Band gaps in a set of crystals that contain sulfur

For 7 crystals that contain sulfur we calculated the band gaps with rSCAN, using Quantum ESPRESSO, and the results are collected in the following table. Before these calculations, the structures were relaxed with a different method, r2SCAN+D3(BJ). The mean atomic mass in the table is not a result of the calculations. It follows directly from the formula.

| crystal | band gap (eV) | mean atomic mass (u) |
|---|---|---|
| ZrHfS4 (P-3m1) | 1.13 | 66.3 |
| ZrTiS4 (P-3m1) | 0.50 | 44.6 |
| ZrS3 (P2_1/m) | 1.46 | 46.9 |
| ReW2MoS8 (P-6m2) | 0.00 | 75.5 |
| TaWS4 (P-6m2) | 0.00 | 82.2 |
| TaMoS4 (P-6m2) | 0.00 | 67.5 |
| TiS3 (P2_1/m) | 0.51 | 36.0 |

On the whole, the band gap goes down as the mean atomic mass goes up: where the mean atomic mass is higher, the band gap tends to be smaller. ZrHfS4 and ZrTiS4 go against this. Although ZrHfS4 has the higher mean atomic mass of the two, 66.3 u against 44.6 u, its band gap is larger, 1.13 eV against 0.50 eV.

Likewise, ZrS3 has a higher mean atomic mass than TiS3 (46.9 u and 36.0 u, respectively), while its band gap is larger (1.46 eV against 0.51 eV). A similar mean atomic mass does not mean a similar band gap: ZrHfS4 has 66.3 u and TaMoS4 has 67.5 u, but their band gaps are 1.13 eV and 0.00 eV. Averaged over the 3 crystals that contain zirconium, the band gap is 1.03 eV. For the rest it is 0.13 eV.